**Band gap and effective electron mass results for crystals that contain germanium**

For 8 crystals that contain germanium, the band gap and effective electron mass were calculated at the AM05 level in SIESTA 5.4.2. The results are tabulated below. The mean atomic mass column was taken from the formula, not from the calculations.

| crystal | structure | band gap (eV) | mean atomic mass (u) | electron mass (mₑ) |
|---|---|---|---|---|
| Mg3ZnGe2O8 | R-3m | 2.17 | 29.40 | 0.282 |
| ZrSiGe2O8 | P3m1 | 2.82 | 32.71 | 0.478 |
| GeO2 | P6_222 | 2.80 | 34.88 | 0.407 |
| CaGeN2 | R-3m | 0.83 | 35.18 | 0.284 |
| SiGeSn2O8 | Cmm2 | 0.88 | 38.84 | 0.204 |
| ZrGe2SnO6 | P4/mmm | 1.49 | 45.12 | 0.291 |
| Cu4SiGeS6 | P1 | 0.48 | 45.60 | 0.180 |
| Si4GeSn | C222_1 | 0.42 | 50.61 | 0.274 |

The largest band gap in the table belonged to ZrSiGe2O8, at 2.82 eV, and the smallest to Si4GeSn, at 0.42 eV. A higher mean atomic mass mostly went together with a smaller band gap. Against the tendency, ZrGe2SnO6 shows a higher mean atomic mass than CaGeN2 (45.12 u vs. 35.18 u), while its band gap is larger (1.49 eV vs. 0.83 eV). The 5 crystals that contain oxygen had a mean band gap of 2.03 eV, the others one of 0.58 eV. The AM05 band gaps were expected to be somewhat smaller than measured ones, as is usual for this method.